Listed below are 11 crystals that contain oxygen with their band gaps, as obtained from PBE calculations in CP2K 2026.2. The crystal structures were relaxed beforehand with r2SCAN. Unlike the other quantities, the mean atomic mass requires no calculation beyond the formula.

```json
[
  {"crystal": "Ag2PdO2 (Immm)", "mean atomic mass (u)": 70.83, "band gap (eV)": 0.0},
  {"crystal": "WMoSO3 (Amm2)", "mean atomic mass (u)": 59.97, "band gap (eV)": 0.0},
  {"crystal": "HfNbO4 (R-3m)", "mean atomic mass (u)": 55.90, "band gap (eV)": 0.0},
  {"crystal": "CaTiAl2O6 (P4/mmm)", "mean atomic mass (u)": 23.79, "band gap (eV)": 0.4},
  {"crystal": "TaNbO5 (Pmm2)", "mean atomic mass (u)": 50.55, "band gap (eV)": 1.9},
  {"crystal": "BaMgTe2O7 (Ama2)", "mean atomic mass (u)": 48.08, "band gap (eV)": 2.1},
  {"crystal": "MgHfAl2O6 (P4/mmm)", "mean atomic mass (u)": 35.28, "band gap (eV)": 2.2},
  {"crystal": "Zr3N2O3 (Cmc2_1)", "mean atomic mass (u)": 43.71, "band gap (eV)": 2.8},
  {"crystal": "BaCaZrHfO6 (Pm)", "mean atomic mass (u)": 54.31, "band gap (eV)": 3.6},
  {"crystal": "MgSiO3 (C2/c)", "mean atomic mass (u)": 20.08, "band gap (eV)": 4.7},
  {"crystal": "Li2SiO3 (Cmc2_1)", "mean atomic mass (u)": 14.99, "band gap (eV)": 5.5}
]
```

Crystals with a higher mean atomic mass tend to have a smaller band gap. The tendency does not hold in every case. Compare BaCaZrHfO6 and CaTiAl2O6: the former has the higher mean atomic mass (54.31 u against 23.79 u), but its band gap is larger (3.6 eV against 0.4 eV).

As a rule, PBE gives band gaps smaller than those measured. The calculations say nothing about whether all of these crystals can be prepared. Some are purely hypothetical.